# Calculated elastic constant C11, Young's modulus and Debye temperature of crystals of space group Fd-3m

Calculations with PBEsol, run in the unnamed plane-wave code, supply the elastic constant C11, Young's modulus and Debye temperature of the 6 crystals of space group Fd-3m in the table.

| crystal | C11 (GPa) | Young's modulus (GPa) | elastic Debye temperature (K) |
|---|---|---|---|
| Lu2Mn2O7 | 375 | 299.5 | 573 |
| Lu2Ti2O7 | 365 | 270.9 | 557 |
| Lu2Hf2O7 | 332 | 248.7 | 449 |
| Lu2Zr2O7 | 322 | 235.6 | 492 |
| Sr2NF | 108 | 94.6 | 356 |
| LiGa | 69 | 78.0 | 364 |

- LiGa has the lowest elastic constant C11 of the set and Lu2Mn2O7 the highest, with 69 GPa and 375 GPa.
- Sorting the crystals by Young's modulus gives exactly the same order as sorting them by elastic constant C11, without exception.
- The elastic constant C11 shows no steady trend as one element descends its group: Lu2Ti2O7 365 GPa, Lu2Zr2O7 322 GPa, Lu2Hf2O7 332 GPa.